Here we look at 15 crystals that contain cobalt. Their formation energy, maximum zone-centre phonon frequency without LO shift and volume per atom were calculated in the unnamed plane-wave code with PBEsol, and the table below shows the results.

```json
[
  {"crystal": "TiCo2Si2", "structure": "I4/mmm", "formation energy (eV/atom)": -0.69, "max. phonon at Γ, no LO shift (cm⁻¹)": 563.21, "volume per atom (Å³)": 12.463},
  {"crystal": "Al2CoCu", "structure": "Cmme", "formation energy (eV/atom)": -0.42, "max. phonon at Γ, no LO shift (cm⁻¹)": 523.71, "volume per atom (Å³)": 12.119},
  {"crystal": "Co4Si3Ge", "structure": "R3", "formation energy (eV/atom)": -0.60, "max. phonon at Γ, no LO shift (cm⁻¹)": 423.92, "volume per atom (Å³)": 10.883},
  {"crystal": "Al3CoNiCu", "structure": "Cmcm", "formation energy (eV/atom)": -0.33, "max. phonon at Γ, no LO shift (cm⁻¹)": 407.53, "volume per atom (Å³)": 12.161},
  {"crystal": "CoPtSi", "structure": "half-Heusler", "formation energy (eV/atom)": -0.57, "max. phonon at Γ, no LO shift (cm⁻¹)": 388.41, "volume per atom (Å³)": 13.488},
  {"crystal": "Al4CoNi3", "structure": "P4/mmm", "formation energy (eV/atom)": -0.65, "max. phonon at Γ, no LO shift (cm⁻¹)": 384.97, "volume per atom (Å³)": 11.632},
  {"crystal": "Al2CoW", "structure": "P4/mmm", "formation energy (eV/atom)": -0.25, "max. phonon at Γ, no LO shift (cm⁻¹)": 375.72, "volume per atom (Å³)": 13.162},
  {"crystal": "Al3CoNiPt", "structure": "P4mm", "formation energy (eV/atom)": -0.73, "max. phonon at Γ, no LO shift (cm⁻¹)": 366.64, "volume per atom (Å³)": 12.428},
  {"crystal": "Nb2Co3Mo", "structure": "R-3m", "formation energy (eV/atom)": -0.13, "max. phonon at Γ, no LO shift (cm⁻¹)": 343.57, "volume per atom (Å³)": 13.345},
  {"crystal": "ZrCoGe2", "structure": "P4/nmm", "formation energy (eV/atom)": -0.63, "max. phonon at Γ, no LO shift (cm⁻¹)": 312.22, "volume per atom (Å³)": 15.623},
  {"crystal": "CoNiPtRu", "structure": "P4mm", "formation energy (eV/atom)": 0.03, "max. phonon at Γ, no LO shift (cm⁻¹)": 264.06, "volume per atom (Å³)": 12.298},
  {"crystal": "In3Co", "structure": "P6_3/mmc", "formation energy (eV/atom)": 0.29, "max. phonon at Γ, no LO shift (cm⁻¹)": 227.38, "volume per atom (Å³)": 22.994},
  {"crystal": "Hf2Co", "structure": "I4/mcm", "formation energy (eV/atom)": -0.31, "max. phonon at Γ, no LO shift (cm⁻¹)": 226.67, "volume per atom (Å³)": 17.331},
  {"crystal": "Ta3Co2Cu", "structure": "P4/mmm", "formation energy (eV/atom)": -0.05, "max. phonon at Γ, no LO shift (cm⁻¹)": 217.49, "volume per atom (Å³)": 13.950},
  {"crystal": "CoPt7", "structure": "Fm-3m", "formation energy (eV/atom)": -0.02, "max. phonon at Γ, no LO shift (cm⁻¹)": 211.02, "volume per atom (Å³)": 14.602}
]
```

As a rule, though not without exceptions, the crystals whose maximum zone-centre phonon frequency without LO shift is higher are those whose volume per atom is smaller. Not every pair follows the trend. Compare TiCo2Si2 and Al4CoNi3: the maximum zone-centre phonon frequency without LO shift is 563.21 cm⁻¹ for TiCo2Si2 and 384.97 cm⁻¹ for Al4CoNi3, while the volume per atom is 12.463 Å³ and 11.632 Å³, so here the volume per atom is larger for the crystal whose maximum zone-centre phonon frequency without LO shift is higher.